Calculated work function, density of states near the Fermi level and surface energy for films that contain nickel

I ran PBEsol calculations in GPAW on 10 films that contain nickel to get their work function, density of states near the Fermi level and surface energy. The table gives the results.

```
crystal         crystal structure    film  work function (eV)  DOS within 0.2 eV of the Fermi level (states/eV per atom)  surface energy (J/m²)
NiCu5(100)                   C2/m  18.4 Å                 4.9                                                       0.47                   1.67
Fe2Ni3Pt(110)              P4/mmm   7.3 Å                 4.9                                                       1.11                   2.43
ZnGaNi2(110)               P4/mmm   6.1 Å                 4.9                                                       0.51                   1.51
Fe3Ni2(100)                  C2/m   5.7 Å                 4.7                                                       1.14                   2.52
NbCoNiSi2(100)              I-4m2   7.1 Å                 4.7                                                       0.92                   2.70
Fe3NiB2(110)                 Fmm2   7.2 Å                 4.5                                                       0.68                   2.87
Ni2SiGe(010)               Pmc2_1   5.7 Å                 4.5                                                       0.63                   2.24
In3NiPd(11-20)               P3m1   6.7 Å                 4.4                                                       0.48                   1.07
In2Ni3Bi2(001)               C2/m  10.2 Å                 4.0                                                       0.50                   0.70
HfNi(010)                    Cmcm  19.4 Å                 3.9                                                       0.73                   1.90
```

- Crystals with a higher density of states near the Fermi level mostly have a higher surface energy as well, though not without exceptions.
- Fe2Ni3Pt(110) does not fit this: its density of states near the Fermi level is higher than that of Fe3NiB2(110) (1.11 states/eV per atom against 0.68 states/eV per atom), yet its surface energy is lower (2.43 J/m² against 2.87 J/m²).
- Averaged over the 3 crystals that contain iron, the surface energy is 2.61 J/m². For the rest it is 1.68 J/m².
- The highest surface energy here belongs to Fe3NiB2(110), at 2.87 J/m². At the other end is In2Ni3Bi2(001), with 0.70 J/m².